**A table of computed band gap and formation energy for crystals that contain hydrogen**

The table lists 7 crystals that contain hydrogen with their band gap and formation energy. We calculated these values with r2SCAN, using VASP.

```
crystal         band gap (eV)  formation energy (eV/atom)
GaHO2 (Pmn2_1)          4.054                     −1.7341
KNaHCl (I-4m2)          4.200                     −1.1380
HfSnH4 (R-3m)           0.000                      0.0519
AlH3 (Fd-3m)            3.866                     −0.0626
KYMgH6 (P3m1)           2.344                     −0.3406
GaH2F (P4/mmm)          0.000                     −0.7699
ScH3C3O6 (R3m)          4.024                     −1.4574
```

A larger band gap usually goes with a lower formation energy in this set. The trend does not hold for AlH3 and GaH2F. AlH3 has a band gap of 3.866 eV, which is larger than the 0.000 eV of GaH2F. Its formation energy of −0.0626 eV/atom is still higher than the −0.7699 eV/atom of GaH2F.